The table below lists the densities of states near the Fermi level of 11 crystals that contain tantalum, which we calculate with MS2 in VASP 6.6.1. All structures come from a prior relaxation with PBE. The column for mean atomic mass comes from the formula alone.

| crystal | structure | DOS within 0.2 eV of the Fermi level (states/eV per atom) | mean atomic mass (u) |
|---|---|---|---|
| Ti2TaVSi4 | Pmm2 | 0.6 | 55 |
| TiTaSi2 | Immm | 0.4 | 71 |
| Ta2NbMoC4 | R3m | 0.4 | 75 |
| Ta2NbN3 | Cm | 0.0 | 83 |
| Ba2TaAlSe6 | P4/mmm | 0.2 | 96 |
| TaMo3As4 | P-6m2 | 0.4 | 96 |
| Ta2SbPS2 | Cm | 0.3 | 96 |
| TaWCN | Pmm2 | 0.1 | 98 |
| HfTa3Si4 | Pm | 0.5 | 104 |
| Ta2Si | I4/mcm | 0.5 | 130 |
| Ta2Co | I4/mcm | 0.9 | 140 |

In this table, density of states near the Fermi level and mean atomic mass show no clear relation. Of all crystals in the table, Ta2Co has the highest density of states near the Fermi level (0.9 states/eV per atom) and Ta2NbN3 the lowest (0.0 states/eV per atom).